Calculated electron affinity and ionisation energy of films with (11-20) faces that contain nitrogen

Here I report calculated electron affinity and ionisation energy for 7 films with (11-20) faces that contain nitrogen. All values come from LDA calculations carried out in SIESTA. The geometries come from an earlier relaxation with PBEsol, not from the method used for the properties.

```
crystal,crystal structure,film,electron affinity (eV),ionisation energy (eV)
AlB3N4(11-20),P3m1,5.4 Å,3.4,5.81
InAlN2(11-20),R3m,6.6 Å,4.4,5.53
ScGa2InN4(11-20),P3m1,5.0 Å,4.0,4.96
Al2InAsN2(11-20),P3m1,7.0 Å,4.7,4.80
GaInSbN(11-20),P3m1,7.8 Å,4.4,4.64
AlGaPN(11-20),R3m,10.3 Å,4.4,4.55
Y2ScInN4(11-20),R3m,6.7 Å,2.5,3.61
```

At the upper end of the ionisation energy values lies AlB3N4(11-20) with 5.81 eV. At the lower end lies Y2ScInN4(11-20) with 3.61 eV. The electron affinity does not follow the ionisation energy in any clear way here. The 4 crystals that contain aluminium have a mean ionisation energy of 5.17 eV, against 4.40 eV for the rest.